## Table of maximum zone-centre phonon frequency without LO shift, Poisson's ratio and Young's modulus for crystals of four elements

The table below lists the maximum zone-centre phonon frequency without LO shift, Poisson's ratio and Young's modulus of 10 crystals of four elements. All values were calculated with SevenNet-l3i5 in SevenNet.

<table>
<tr><th>crystal</th><th>max. phonon at Γ, no LO shift (cm⁻¹)</th><th>Poisson's ratio</th><th>Young's modulus (GPa)</th></tr>
<tr><td>HfCr2CN2 (I4/mmm)</td><td>765.8</td><td>0.29</td><td>348.03</td></tr>
<tr><td>ZrTi2VN4 (C2/m)</td><td>636.5</td><td>0.29</td><td>333.35</td></tr>
<tr><td>TiNbVN3 (Imm2)</td><td>575.0</td><td>0.35</td><td>278.65</td></tr>
<tr><td>Sr2TiPbO6 (Fm-3m)</td><td>763.4</td><td>0.31</td><td>166.33</td></tr>
<tr><td>LaRe2SiC (Cmcm)</td><td>767.0</td><td>0.39</td><td>135.67</td></tr>
<tr><td>SnPbSO2 (P4/mmm)</td><td>571.6</td><td>0.28</td><td>126.93</td></tr>
<tr><td>Y2V2AlSb (Amm2)</td><td>323.8</td><td>0.28</td><td>103.69</td></tr>
<tr><td>AlGa3In2P6 (P3m1)</td><td>394.1</td><td>0.26</td><td>90.01</td></tr>
<tr><td>Pd4Pt2Si2Ge (Amm2)</td><td>395.2</td><td>0.41</td><td>88.72</td></tr>
<tr><td>AlGa4InAs6 (P3m1)</td><td>324.0</td><td>0.29</td><td>70.78</td></tr>
</table>

The Young's modulus and the maximum zone-centre phonon frequency without LO shift tend to go together here. Where the Young's modulus is higher, the maximum zone-centre phonon frequency without LO shift is mostly higher as well. Compare ZrTi2VN4 with LaRe2SiC: the Young's modulus of ZrTi2VN4 is higher (333.35 GPa against 135.67 GPa), while its maximum zone-centre phonon frequency without LO shift is lower (636.5 cm⁻¹ against 767.0 cm⁻¹). This runs against the tendency.